**Computed net spin moment per atom and band gap of crystals that contain phosphorus**

This table collects net spin moment per atom and band gap for 8 crystals that contain phosphorus, each calculated with revTPSS in VASP. The structures used here had earlier been relaxed with r2SCAN.

| crystal | net moment per atom (μB) | band gap (eV) |
|---|---|---|
| MnFeP (P-62m) | 1.4 | 0.0 |
| Mn3Fe3Sb2P (P-6) | 1.5 | 0.0 |
| Mn3Fe3SbP2 (P-6) | 1.5 | 0.0 |
| FePO4 (Cmcm) | 0.8 | 0.0 |
| LiVPO5 (C2/m) | 0.1 | 0.5 |
| LiVPO5 (Pnma) | 0.1 | 0.6 |
| LiVPO5 (Aem2) | 0.1 | 1.1 |
| FePO4 (P3_121) | 0.8 | 1.5 |

For the 5 entries that contain oxygen, the mean band gap comes to 0.7 eV, while the rest come to 0.0 eV. On the whole, net spin moment per atom runs against band gap: where the band gap is larger, the net spin moment per atom tends to be smaller. The trend does not hold for FePO4 (P3_121) and LiVPO5 (C2/m). Although the band gap of FePO4 (P3_121) is larger (1.5 eV versus 0.5 eV), its net spin moment per atom is larger (0.8 μB versus 0.1 μB).